Crystals that contain cobalt: shear modulus, minimum optical phonon frequency and volume per atom

We calculated the shear modulus, minimum optical phonon frequency and volume per atom of 9 crystals that contain cobalt with EAM. The calculations used LAMMPS 22 Jul 2025. The table gives the results. Unlike the other columns, the mean atomic mass needs no calculation. The formula gives it.

| crystal | shear modulus (GPa) | mean atomic mass (u) | min. optical phonon at Γ (cm⁻¹) | volume per atom (Å³) |
|---|---|---|---|---|
| Fe3CoAuPd (Amm2) | 47 | 88.3 | 104.53 | 13.01 |
| Fe2CoPd2 (I4mm) | 48 | 76.7 | 113.50 | 12.71 |
| CoAg (P2/m) | 49 | 83.4 | 32.92 | 14.29 |
| Fe3Co3Ni2 (Pmmm) | 51 | 57.7 | 144.54 | 11.27 |
| Co3NiCu2 (C2/m) | 67 | 60.4 | 127.86 | 11.30 |
| CoNiPt (P4/nmm) | 56 | 104.2 | 64.02 | 12.02 |
| Fe2CoNi3Pd2 (Pmm2) | 52 | 69.9 | 116.04 | 12.24 |
| Fe4Co3Ni (Cmmm) | 61 | 57.4 | 122.02 | 11.41 |
| CoNi2Pt2 (Imm2) | 55 | 113.3 | 76.07 | 12.40 |

Crystals with a higher shear modulus tend to have a smaller volume per atom. An exception is CoNiPt. Its shear modulus of 56 GPa is higher than the 51 GPa of Fe3Co3Ni2. Its volume per atom of 12.02 Å³ is larger than the 11.27 Å³ of Fe3Co3Ni2. For shear modulus, Co3NiCu2 stands at the top with 67 GPa. Fe3CoAuPd stands at the bottom with 47 GPa.